# Calculated defect formation energy and density of states near the Fermi level for point defects in crystals that contain tantalum

The table below gives the defect formation energy and density of states near the Fermi level of 10 point defects in crystals that contain tantalum, calculated with PBE+D3(BJ) in VASP 6.6.1.

```json
[
  {"crystal": "Ta2ReWS8", "crystal structure": "Pmm2", "defect": "Ta vacancy (site 2 of 2), cell of 23 atoms", "defect formation energy (eV)": 7.345, "DOS within 0.4 eV of the Fermi level (states/eV per atom)": 0.53},
  {"crystal": "Ta2WMoS8", "crystal structure": "Pmm2", "defect": "Ta vacancy (site 2 of 2), cell of 23 atoms", "defect formation energy (eV)": 6.665, "DOS within 0.4 eV of the Fermi level (states/eV per atom)": 0.53},
  {"crystal": "Ti3TaSe8", "crystal structure": "P-3m1", "defect": "Ti vacancy (site 2 of 2), cell of 35 atoms", "defect formation energy (eV)": 5.872, "DOS within 0.4 eV of the Fermi level (states/eV per atom)": 0.51},
  {"crystal": "TaWMo2Se8", "crystal structure": "Pmm2", "defect": "Mo vacancy (site 2 of 2), cell of 23 atoms", "defect formation energy (eV)": 5.271, "DOS within 0.4 eV of the Fermi level (states/eV per atom)": 0.61},
  {"crystal": "HfTaSe4", "crystal structure": "P-6m2", "defect": "Hf vacancy, cell of 23 atoms", "defect formation energy (eV)": 4.752, "DOS within 0.4 eV of the Fermi level (states/eV per atom)": 0.38},
  {"crystal": "TaW2MoSe8", "crystal structure": "Pmm2", "defect": "Se-on-W antisite (site 1 of 2), cell of 24 atoms", "defect formation energy (eV)": 3.640, "DOS within 0.4 eV of the Fermi level (states/eV per atom)": 0.26},
  {"crystal": "TaMoS4", "crystal structure": "P-6m2", "defect": "S vacancy (next to 3 Ta), cell of 23 atoms", "defect formation energy (eV)": 3.122, "DOS within 0.4 eV of the Fermi level (states/eV per atom)": 0.25},
  {"crystal": "TaW3Te2S6", "crystal structure": "P3m1", "defect": "Te-on-S antisite (site 3 of 6), cell of 36 atoms", "defect formation energy (eV)": 1.536, "DOS within 0.4 eV of the Fermi level (states/eV per atom)": 0.24},
  {"crystal": "TaWSe2S2", "crystal structure": "P3m1", "defect": "W-on-Ta antisite, cell of 24 atoms", "defect formation energy (eV)": 0.663, "DOS within 0.4 eV of the Fermi level (states/eV per atom)": 0.29},
  {"crystal": "Ti2TaSnSe8", "crystal structure": "P2/m", "defect": "Li interstitial, cell of 25 atoms", "defect formation energy (eV)": -1.859, "DOS within 0.4 eV of the Fermi level (states/eV per atom)": 0.38}
]
```

The highest density of states near the Fermi level in the table belongs to the Mo vacancy in TaWMo2Se8, at 0.61 states/eV per atom, and the lowest to the Te-on-S antisite in TaW3Te2S6, at 0.24 states/eV per atom. In most cases, going to a crystal with a higher density of states near the Fermi level also brings a higher defect formation energy. The Li interstitial in Ti2TaSnSe8 and the S vacancy in TaMoS4 run against this: the Li interstitial in Ti2TaSnSe8 has the higher density of states near the Fermi level (0.38 states/eV per atom against 0.25 states/eV per atom), yet its defect formation energy is lower (-1.859 eV against 3.122 eV).

All defects here are neutral. Their energies refer to atoms exchanged with the pure elements.